Notes on longitudinal speed of sound, elastic constant C44 and lattice parameter a of crystals with the rock-salt structure

I ran PET-OMat-S calculations in UPET for 17 crystals with the rock-salt structure and collected their longitudinal speed of sound, elastic constant C44 and lattice parameter a in the table below.

| crystal | longitudinal speed of sound (km/s) | C44 (GPa) | a (Å) |
|---|---|---|---|
| PbO | 3.7 | 28 | 5.2610 |
| GaAs | 3.7 | 7 | 5.3878 |
| GeSb | 3.8 | 10 | 5.8293 |
| CrTe | 3.9 | 16 | 5.7290 |
| CdSe | 3.9 | 28 | 5.7484 |
| YSe | 4.1 | 1 | 5.7689 |
| BaS | 4.2 | 18 | 6.4578 |
| ScSe | 4.9 | 14 | 5.4816 |
| HfN | 5.6 | 103 | 4.5339 |
| SrO | 5.7 | 54 | 5.2034 |
| NaH | 6.0 | 19 | 4.8310 |
| YP | 6.0 | 43 | 5.6721 |
| ZrN | 7.6 | 101 | 4.5959 |
| CaO | 7.9 | 72 | 4.8399 |
| TiN | 9.5 | 133 | 4.2542 |
| ScN | 9.7 | 163 | 4.5181 |
| LiH | 10.5 | 45 | 3.9965 |

In the series TiN 9.5 km/s, ZrN 7.6 km/s, HfN 5.6 km/s, where one element is replaced by the next one down its group, the longitudinal speed of sound decreases each time. On the whole, the longitudinal speed of sound is higher where the elastic constant C44 is higher.

One pair that does not fit is PbO (elastic constant C44 28 GPa, longitudinal speed of sound 3.7 km/s) and YSe (elastic constant C44 1 GPa, longitudinal speed of sound 4.1 km/s). The elastic constant C44 of PbO is higher, and still its longitudinal speed of sound is lower. I see the same break in the pattern for HfN compared with LiH. HfN has a higher elastic constant C44, 103 GPa to 45 GPa, while its longitudinal speed of sound (5.6 km/s) is lower than that of LiH (10.5 km/s). The 4 crystals that contain nitrogen have a mean longitudinal speed of sound of 8.1 km/s, the others one of 5.3 km/s.